### Bulk modulus and volume per atom of crystals of space group R3m

The table below lists the bulk modulus and volume per atom of 17 crystals of space group R3m, all of which I calculated with PET-MAD-S 1.6 in UPET.

```json
[
  {"crystal": "TaWCN", "bulk modulus (GPa)": 286.4, "volume per atom (Å³)": 10.8},
  {"crystal": "Ge5Pb3", "bulk modulus (GPa)": 36.8, "volume per atom (Å³)": 28.9},
  {"crystal": "Al3Cu3Ag", "bulk modulus (GPa)": 104.2, "volume per atom (Å³)": 14.2},
  {"crystal": "PdPtTe2", "bulk modulus (GPa)": 50.8, "volume per atom (Å³)": 23.6},
  {"crystal": "SiPb3", "bulk modulus (GPa)": 38.4, "volume per atom (Å³)": 35.7},
  {"crystal": "AlB4Sb5", "bulk modulus (GPa)": 85.1, "volume per atom (Å³)": 20.0},
  {"crystal": "Al3In2AsP4", "bulk modulus (GPa)": 70.5, "volume per atom (Å³)": 23.0},
  {"crystal": "HfTiN2", "bulk modulus (GPa)": 187.0, "volume per atom (Å³)": 13.3},
  {"crystal": "AuSbTe2", "bulk modulus (GPa)": 46.2, "volume per atom (Å³)": 27.6},
  {"crystal": "CdPb3Te2Se2", "bulk modulus (GPa)": 43.9, "volume per atom (Å³)": 30.5},
  {"crystal": "B5SbAsP3", "bulk modulus (GPa)": 149.2, "volume per atom (Å³)": 13.3},
  {"crystal": "K3Li3AsP", "bulk modulus (GPa)": 18.8, "volume per atom (Å³)": 27.4},
  {"crystal": "Zn5Cd2Se7", "bulk modulus (GPa)": 55.9, "volume per atom (Å³)": 24.4},
  {"crystal": "TiNb4C2N3", "bulk modulus (GPa)": 246.6, "volume per atom (Å³)": 10.9},
  {"crystal": "Mg2Cd2HgTe5", "bulk modulus (GPa)": 36.7, "volume per atom (Å³)": 34.7},
  {"crystal": "Ga2In2SbAs3", "bulk modulus (GPa)": 55.1, "volume per atom (Å³)": 27.1},
  {"crystal": "Ga7Sb6As", "bulk modulus (GPa)": 51.2, "volume per atom (Å³)": 28.0}
]
```

No crystal here exceeds the volume per atom of SiPb3, which is 35.7 Å³, and none falls below that of TaWCN, which is 10.8 Å³. A higher bulk modulus mostly goes with a smaller volume per atom in this table. The volume per atom of CdPb3Te2Se2 is larger than that of K3Li3AsP (30.5 Å³ against 27.4 Å³), even though CdPb3Te2Se2 has the higher bulk modulus (43.9 GPa against 18.8 GPa). Likewise, Ga2In2SbAs3 runs against the tendency when set beside PdPtTe2: its bulk modulus is higher (55.1 GPa against 50.8 GPa), while its volume per atom is larger (27.1 Å³ against 23.6 Å³).

These calculations say nothing about whether each crystal can be made. Some of them exist only on paper.